For 10 crystals of two elements we calculated the density and volume per atom with PBEsol+D3(BJ)+ATM in GPAW 26.7.0, and the table collects those values. The mean atomic mass isn't something we calculated. It follows directly from the formula.

```
crystal	structure	density (g/cm³)	volume per atom (Å³)	mean atomic mass (u)
TiB2	P6/mmm	4.7	8.22	23.16
Na2S	antifluorite	2.0	21.88	26.01
Li2Se	antifluorite	3.1	16.68	30.95
Ti3Al	Fm-3m	4.6	15.54	42.65
TiAg	P4/nmm	8.1	16.05	77.87
Al2Pt	antifluorite	8.2	16.75	83.01
CdSe	wurtzite	5.8	27.27	95.69
TaN	rock salt	15.7	10.30	97.48
TlI	CsCl type	8.3	33.32	165.64
Pt3Sn	Cu3Au type	18.6	15.69	175.99
```

The volume per atom spans from 8.22 Å³ for TiB2 up to 33.32 Å³ for TlI. So here the mean atomic mass doesn't follow the volume per atom in any obvious way. If you look at Ti3Al and Pt3Sn, the volume per atom is close, 15.54 Å³ versus 15.69 Å³, but the mean atomic mass is 42.65 u versus 175.99 u, which is a clear difference.